Maximum shift of a host atom and outward shift of the neighbours of point defects in crystals that contain silicon

For 8 point defects in crystals that contain silicon, the maximum shift of a host atom and outward shift of the neighbours below were computed with MEAM using LAMMPS.

```json
[
  {"crystal": "Si13C3", "crystal structure": "Pm", "defect": "Si vacancy (site 4 of 13), cell of 31 atoms", "max. shift of a host atom (Å)": 0.09, "mean outward shift of neighbours (Å)": 0.01},
  {"crystal": "Si3C", "crystal structure": "P-4m2", "defect": "C vacancy, cell of 31 atoms", "max. shift of a host atom (Å)": 0.36, "mean outward shift of neighbours (Å)": -0.18},
  {"crystal": "SiC", "crystal structure": "P6_3mc", "defect": "Si-on-C antisite (site 1 of 2), cell of 32 atoms", "max. shift of a host atom (Å)": 0.18, "mean outward shift of neighbours (Å)": 0.16},
  {"crystal": "Si2C3", "crystal structure": "I-4m2", "defect": "C vacancy (site 4 of 4), cell of 49 atoms", "max. shift of a host atom (Å)": 0.17, "mean outward shift of neighbours (Å)": -0.17},
  {"crystal": "Si4C", "crystal structure": "R3m", "defect": "Si vacancy (site 8 of 8), cell of 29 atoms", "max. shift of a host atom (Å)": 0.44, "mean outward shift of neighbours (Å)": -0.22},
  {"crystal": "Si5C", "crystal structure": "Imm2", "defect": "C-on-Si antisite (next to 2 C), cell of 30 atoms", "max. shift of a host atom (Å)": 0.44, "mean outward shift of neighbours (Å)": -0.42},
  {"crystal": "Si5C3", "crystal structure": "Pm", "defect": "C vacancy (site 2 of 3), cell of 31 atoms", "max. shift of a host atom (Å)": 1.32, "mean outward shift of neighbours (Å)": -0.21},
  {"crystal": "Si7C", "crystal structure": "P-43m", "defect": "Si-on-C antisite, cell of 32 atoms", "max. shift of a host atom (Å)": 0.23, "mean outward shift of neighbours (Å)": 0.23}
]
```

Crystals with a larger outward shift of the neighbours mostly have a smaller maximum shift of a host atom. Compare the Si-on-C antisite in Si7C and the Si vacancy in Si13C3: the outward shift of the neighbours is 0.23 Å against 0.01 Å, so larger for the Si-on-C antisite in Si7C, but the maximum shift of a host atom of the Si-on-C antisite in Si7C, 0.23 Å, is larger than the 0.09 Å of the Si vacancy in Si13C3. The maximum shift of a host atom ranges from 0.09 Å for the Si vacancy in Si13C3 to 1.32 Å for the C vacancy in Si5C3.